Below are 9 films with (010) faces. The columns give their electron affinity, band gap and ionisation energy. These values come from PBEsol+D3(BJ) calculations in GPAW. A separate relaxation with PBEsol gave the crystal structures.

| crystal | crystal structure | film | electron affinity (eV) | band gap (eV) | ionisation energy (eV) |
|---|---|---|---|---|---|
| CaF2(010) | Pnma | 8.9 Å | 1.12 | 6.6 | 7.702 |
| Zn3HgS4(010) | Cm | 3.9 Å | 3.51 | 2.7 | 6.194 |
| GeTe2O6(010) | P2_1/c | 10.3 Å | 4.22 | 2.4 | 6.603 |
| NaLiH4N2(010) | Fdd2 | 10.5 Å | 1.66 | 2.3 | 3.989 |
| SiO2(010) | Cc | 13.1 Å | 4.46 | 1.7 | 6.167 |
| ZnCd2SeS2(010) | Imm2 | 6.1 Å | 3.89 | 1.7 | 5.567 |
| In3SbAsP(010) | Imm2 | 4.4 Å | 3.68 | 1.0 | 4.722 |
| Al2GaAsP2(010) | Imm2 | 11.7 Å | 4.37 | 1.0 | 5.333 |
| Si2GeC(010) | Cm | 6.8 Å | 4.69 | 0.3 | 4.992 |

The electron affinity mostly falls as the band gap grows. A few crystals may break this pattern. Compare GeTe2O6(010) with In3SbAsP(010). The band gap is larger for GeTe2O6(010), at 2.4 eV against 1.0 eV. The electron affinity of GeTe2O6(010), 4.22 eV, is nevertheless larger than that of In3SbAsP(010), 3.68 eV. Of all crystals here, CaF2(010) has the largest band gap. Its value is 6.6 eV. The smallest band gap is that of Si2GeC(010), at 0.3 eV.